Calculations with PBEsol in the unnamed code give the outward shift of the neighbours and maximum shift of a host atom of 8 point defects in crystals that contain germanium, collected in the table.

| crystal | crystal structure | defect | mean outward shift of neighbours (Å) | max. shift of a host atom (Å) |
|---|---|---|---|---|
| SrTiGeO5 | P2_1/c | Sr vacancy, cell of 31 atoms | 0.05 | 0.3 |
| Co2SiGe | P2_1 | Si vacancy (next to 7 Co, 5 Ge and 1 Si), cell of 31 atoms | -0.01 | 0.2 |
| Ge3Sn3Te5S | P1 | S-on-Sn antisite (next to 2 S and 4 Te), cell of 24 atoms | 0.10 | 0.4 |
| Si2Ge9C | P3m1 | Ge vacancy (site 7 of 9), cell of 47 atoms | -0.05 | 0.6 |
| Ti3GeO8 | C2/m | O vacancy (site 1 of 3), cell of 47 atoms | 0.08 | 0.3 |
| GeC3 | P-4m2 | Ge vacancy, cell of 31 atoms | -0.24 | 0.4 |
| Si2Ge3Sn | P3m1 | Ge-on-Si antisite (site 1 of 2), cell of 24 atoms | 0.04 | 0.0 |
| Pt2SiGe | Pmc2_1 | Si-on-Ge antisite, cell of 32 atoms | -0.05 | 0.1 |

At the extremes of outward shift of the neighbours lie the S-on-Sn antisite in Ge3Sn3Te5S, with 0.10 Å, and the Ge vacancy in GeC3, with -0.24 Å. The data give no clear link between the outward shift of the neighbours and the maximum shift of a host atom.